A table of formation energy, mean nearest-neighbour distance and lattice parameter c for crystals of space group P-1 that contain nitrogen

Using HSE06+D3(BJ) in the unnamed code, we calculated the formation energy, mean nearest-neighbour distance and lattice parameter c of 10 crystals of space group P-1 that contain nitrogen, and the results are listed below.

```json
[
  {"crystal": "C8NCl4", "formation energy (eV/atom)": 0.13, "mean nearest-neighbour distance (Å)": 1.449, "c (Å)": 11.5172},
  {"crystal": "HgH4C3I2N", "formation energy (eV/atom)": -0.24, "mean nearest-neighbour distance (Å)": 1.554, "c (Å)": 10.8150},
  {"crystal": "H3C4S2NO", "formation energy (eV/atom)": -0.18, "mean nearest-neighbour distance (Å)": 1.290, "c (Å)": 10.6714},
  {"crystal": "H3Se2C4NO", "formation energy (eV/atom)": -0.06, "mean nearest-neighbour distance (Å)": 1.316, "c (Å)": 10.5942},
  {"crystal": "HgH4C3Br2N", "formation energy (eV/atom)": -0.27, "mean nearest-neighbour distance (Å)": 1.510, "c (Å)": 10.2939},
  {"crystal": "Se3C4N5", "formation energy (eV/atom)": 0.54, "mean nearest-neighbour distance (Å)": 1.466, "c (Å)": 10.1408},
  {"crystal": "Te3C4N5", "formation energy (eV/atom)": 0.64, "mean nearest-neighbour distance (Å)": 1.528, "c (Å)": 10.1174},
  {"crystal": "C4S3N5", "formation energy (eV/atom)": 0.35, "mean nearest-neighbour distance (Å)": 1.419, "c (Å)": 9.9944},
  {"crystal": "HgH4C3NCl2", "formation energy (eV/atom)": -0.29, "mean nearest-neighbour distance (Å)": 1.475, "c (Å)": 9.9690},
  {"crystal": "HgH4C3NF2", "formation energy (eV/atom)": -0.47, "mean nearest-neighbour distance (Å)": 1.428, "c (Å)": 8.5748}
]
```

Knowing the lattice parameter c of a crystal in this set tells you little about its formation energy. Despite nearly matching lattice parameter c (9.9944 Å for C4S3N5, 9.9690 Å for HgH4C3NCl2), the two differ clearly in formation energy, with 0.35 eV/atom and -0.29 eV/atom. The largest lattice parameter c in the table belongs to C8NCl4 (11.5172 Å). The smallest lattice parameter c belongs to HgH4C3NF2 (8.5748 Å).